### The change in volume per atom and distance to the site's neighbours of gallium-doped crystals

Here I collect 14 gallium-doped crystals together with their change in volume per atom and distance to the site's neighbours. All values come from my own PET-OMat-S calculations in UPET.

\begin{tabular}{lrrrr}
\hline
crystal & crystal structure & defect & change in volume (\%) & mean distance to neighbours (Å) \\
\hline
Al3InO6 & R3 & Ga-doped, cell of 40 atoms & 0.72 & 2.020 \\
AlNi & CsCl type & Ga-doped, cell of 32 atoms & 0.12 & 2.506 \\
YB6 & Pm-3m & Ga-doped, cell of 28 atoms & 6.67 & 2.016 \\
InCuSe2 & I-42d & Ga-doped, cell of 32 atoms & -1.41 & 2.498 \\
Th8Cd3Cu & P422 & Ga-doped, cell of 24 atoms & -0.87 & 2.821 \\
WSiGe & C2/m & Ga-doped, cell of 36 atoms & 0.53 & 2.713 \\
Al2SiO5 & P-1 & Ga-doped, cell of 32 atoms & 2.56 & 1.842 \\
Si & diamond & Ga-doped, cell of 32 atoms & 0.79 & 2.404 \\
Co & fcc & Ga-doped, cell of 27 atoms & 0.86 & 2.543 \\
SiC & P6\_3mc & Ga-doped, cell of 32 atoms & 1.38 & 2.005 \\
Zn3Al5 & P2/m & Ga-doped, cell of 32 atoms & 0.50 & 2.858 \\
ZnSiO3 & R32 & Ga-doped, cell of 40 atoms & 2.14 & 2.017 \\
AlNiCu & I4mm & Ga-doped, cell of 27 atoms & 0.30 & 2.689 \\
Al2In3As4P & R3m & Ga-doped, cell of 30 atoms & 0.13 & 2.541 \\
\hline
\end{tabular}

At one end of the range in change in volume per atom stands Ga-doped YB6 with 6.67 %, at the other Ga-doped InCuSe2 with −1.41 %. If I compare two crystals from the table, the one with the larger distance to the site's neighbours more often than not has the smaller change in volume per atom. I would point to Ga-doped WSiGe and Ga-doped InCuSe2 as a case that goes against this. Although Ga-doped WSiGe has the larger distance to the site's neighbours (2.713 Å, compared with 2.498 Å), its change in volume per atom (0.53 %) is larger than that of Ga-doped InCuSe2 (−1.41 %). Ga-doped Zn3Al5 and Ga-doped AlNi break the tendency too. I get a larger distance to the site's neighbours for Ga-doped Zn3Al5 (2.858 Å, compared with 2.506 Å for Ga-doped AlNi), but the change in volume per atom of Ga-doped Zn3Al5 is larger, at 0.50 % compared with 0.12 %. Of the crystals in the table, 3 contain copper. Their mean change in volume per atom is −0.66 %, against 1.49 % for the remaining ones.